For 14 crystals of space group P2_1/m, the Poisson's ratio, band gap and Debye temperature were calculated with PBEsol in the unnamed code. The results are given in the following table.

```
crystal	Poisson's ratio	band gap (eV)	elastic Debye temperature (K)
Si2GeN4	0.301	3.619	759.6
Mg2ZnO3	0.250	3.031	716.8
Nb4CN	0.288	0.000	535.1
SiGeSnN4	0.346	1.749	493.1
SiSn2N4	0.366	1.075	401.0
SrSeO3	0.294	3.626	319.5
TiSnO3	0.244	2.024	318.8
BaSeO3	0.280	3.764	286.8
Th2BrN2Cl	0.262	2.314	279.3
Sr2ZnBiP	0.263	0.236	203.2
Bi4SeS5	0.291	1.035	181.2
ZrInAgTe3	0.256	0.000	181.1
CsAg2BrCl2	0.287	1.929	106.8
CsAg2ICl2	0.338	2.197	96.2
```

Within this set of crystals, the Debye temperature shows no evident dependence on the band gap. The band gap is nearly the same for Si2GeN4 and SrSeO3 (3.619 eV and 3.626 eV), but their Debye temperatures differ clearly, at 759.6 K and 319.5 K. A mean band gap of 3.111 eV is obtained for the 4 crystals that contain oxygen, against 1.415 eV for all others. Calculated with PBEsol, band gaps usually come out smaller than in measurement.